## Surface energy and mean nearest-neighbour distance of films with (11-20) faces

For 10 films with (11-20) faces, we worked out the surface energy and mean nearest-neighbour distance. The method was PET-OMat-S, and the program was UPET 0.3.1. The table shows the values.

```
crystal          crystal structure    film  surface energy (J/m²)  mean nearest-neighbour distance (Å)
ScAlGaN3(11-20)               P3m1   6.1 Å                  1.962                               1.9343
ZrCrCN(11-20)                 P3m1   4.5 Å                  1.577                               2.0109
Y2GaInN4(11-20)               R-3m   6.7 Å                  1.344                               2.1149
MgSiN2(11-20)                  R3m   7.7 Å                  1.021                               1.7794
AlP(11-20)                wurtzite  17.4 Å                  0.799                               2.3598
Si5GeC2(11-20)                 R3m   8.2 Å                  0.693                               2.0776
Al3GaSb4(11-20)                R3m   6.5 Å                  0.533                               2.6862
Cd3SeS2(11-20)                P3m1   8.5 Å                  0.301                               2.5344
In2Bi(11-20)              P6_3/mmc   5.5 Å                  0.297                               3.2036
BaZrS3(11-20)                 P3m1   4.5 Å                  0.095                               2.5116
```

- In the table, the mean nearest-neighbour distance ranges from 1.7794 Å for MgSiN2(11-20) to 3.2036 Å for In2Bi(11-20). So In2Bi(11-20) has the largest mean nearest-neighbour distance and MgSiN2(11-20) the smallest mean nearest-neighbour distance.
- Crystals with a larger mean nearest-neighbour distance mostly have a lower surface energy. This is a trend, not a strict rule.
- ZrCrCN(11-20) and MgSiN2(11-20) go against this trend. The mean nearest-neighbour distance of ZrCrCN(11-20) is larger (2.0109 Å against 1.7794 Å). But its surface energy is higher (1.577 J/m² against 1.021 J/m²).
- Al3GaSb4(11-20) and BaZrS3(11-20) are also an exception. Al3GaSb4(11-20) has the larger mean nearest-neighbour distance (2.6862 Å against 2.5116 Å), but its surface energy is higher (0.533 J/m² against 0.095 J/m²).